Data on crystals of space group R32: elastic constant C44 and minimum optical phonon frequency

All elastic constant C44 and minimum optical phonon frequency values for the 15 crystals of space group R32 below were calculated in SevenNet 0.13.0 at the SevenNet-0 level.

| crystal | C44 (GPa) | min. optical phonon at Γ (cm⁻¹) |
|---|---|---|
| TiAlO3 | 97.6 | 160.2 |
| ScGaO3 | 70.8 | 159.1 |
| ScInO3 | 61.3 | 146.7 |
| YAlO3 | 71.3 | 144.4 |
| AlInO3 | 68.5 | 140.2 |
| LuYO3 | 68.7 | 119.3 |
| YTlO3 | 35.6 | 94.6 |
| Co5Pd | 50.7 | 88.5 |
| ZnSnO3 | 38.9 | 80.5 |
| CdSnO3 | 46.0 | 78.3 |
| Zr3Mn3Bi2 | 34.4 | 67.4 |
| CdSnS3 | 12.5 | 35.4 |
| Sr3LaSi8 | 2.2 | 25.2 |
| Sr3EuSi8 | 4.9 | 25.1 |
| Sr3YSi8 | 2.5 | 15.2 |

There is a general tendency for the elastic constant C44 to be higher in crystals whose minimum optical phonon frequency is higher. ScInO3 and LuYO3 go against this: ScInO3 has the higher minimum optical phonon frequency of the two (146.7 cm⁻¹ against 119.3 cm⁻¹), yet its elastic constant C44 is lower (61.3 GPa against 68.7 GPa). YTlO3 and CdSnO3 likewise depart from the tendency, since YTlO3 has the higher minimum optical phonon frequency (94.6 cm⁻¹ versus 78.3 cm⁻¹) while its elastic constant C44 of 35.6 GPa is lower than the 46.0 GPa found for CdSnO3.